Table of maximum atomic spin moment, distance to the site's neighbours and substitution energy for ruthenium-doped crystals

Listed below are the maximum atomic spin moment, distance to the site's neighbours and substitution energy of 14 ruthenium-doped crystals, each computed at the r2SCAN level with the unnamed plane-wave code.

| crystal | crystal structure | defect | max. spin moment of an atom (μB) | mean distance to neighbours (Å) | substitution energy (eV) |
|---|---|---|---|---|---|
| ZrO2 | P2_1/c | Ru-doped, cell of 24 atoms | 1.2 | 2.1497 | 9.00 |
| LaNbO4 | I4_1/a | Ru-doped, cell of 48 atoms | 0.5 | 1.8321 | 8.02 |
| Al2O3 | R-3c | Ru-doped, cell of 70 atoms | 0.7 | 2.0281 | 7.06 |
| SrTiO3 | I4/mcm | Ru-doped, cell of 40 atoms | 1.3 | 1.9704 | 7.02 |
| GaN | zinc blende | Ru-doped, cell of 32 atoms | 0.5 | 2.0154 | 4.82 |
| ZnS | P6_3mc | Ru-doped, cell of 32 atoms | 1.3 | 2.3460 | 3.36 |
| ZnTe | zinc blende | Ru-doped, cell of 32 atoms | 1.5 | 2.6168 | 2.95 |
| AlGa2InAs4 | R3m | Ru-doped, cell of 48 atoms | 0.5 | 2.3916 | 2.26 |
| CuSbS2 | Pnma | Ru-doped, cell of 32 atoms | 0.6 | 2.3621 | 1.90 |
| FeNi3 | Cu3Au type | Ru-doped, cell of 32 atoms | 3.2 | 2.5147 | 0.92 |
| FeCo3 | P4/mmm | Ru-doped, cell of 32 atoms | 2.9 | 2.5277 | 0.66 |
| Fe6Si | R-3m | Ru-doped, cell of 28 atoms | 2.8 | 2.5159 | 0.37 |
| AlFe3 | Fm-3m | Ru-doped, cell of 32 atoms | 2.7 | 2.5608 | 0.21 |
| TaCo2 | cubic Laves | Ru-doped, cell of 24 atoms | 1.6 | 2.4574 | −0.09 |

Grouping the crystals showed that the 4 that contain iron had an average maximum atomic spin moment of 2.9 μB, while the remaining ones had an average of 1.0 μB. In most cases, a larger distance to the site's neighbours was accompanied by a larger maximum atomic spin moment. An exception was Ru-doped AlGa2InAs4, whose distance to the site's neighbours of 2.3916 Å exceeded the 1.9704 Å of Ru-doped SrTiO3, while its maximum atomic spin moment of 0.5 μB was smaller than the 1.3 μB of Ru-doped SrTiO3. An additional deviation was observed between Ru-doped ZnTe and Ru-doped FeNi3. Compared with Ru-doped FeNi3, Ru-doped ZnTe showed a larger distance to the site's neighbours (2.6168 Å against 2.5147 Å), while its maximum atomic spin moment was smaller (1.5 μB against 3.2 μB).

The defects carried no charge, and the pure elements served as the reference for exchanged atoms in their energies.